**Computed band gap and mean nearest-neighbour distance for crystals of three elements**

Using GPAW and SCAN, we obtained the band gap and mean nearest-neighbour distance of 8 crystals of three elements, listed in the table that follows.

| crystal | structure | band gap (eV) | mean nearest-neighbour distance (Å) |
|---|---|---|---|
| ZrInAu | half-Heusler | 0.7 | 2.78 |
| TaGe2B | P3m1 | 0.0 | 2.29 |
| CaAl2Si2 | P-3m1 | 0.0 | 2.61 |
| ZnBeS2 | P-4m2 | 3.5 | 2.18 |
| Rb2Sn2O3 | R-3m | 1.3 | 2.33 |
| KTaO3 | cubic perovskite | 2.6 | 2.16 |
| AlBN2 | P3m1 | 4.9 | 1.64 |
| Cu2AuSn | F-43m | 0.0 | 2.73 |

As a rule, though not a strict one, the band gap decreases as the mean nearest-neighbour distance increases. Compare ZrInAu and TaGe2B. ZrInAu has the larger mean nearest-neighbour distance, 2.78 Å against 2.29 Å, yet the band gap of ZrInAu, at 0.7 eV, is larger than the 0.0 eV of TaGe2B.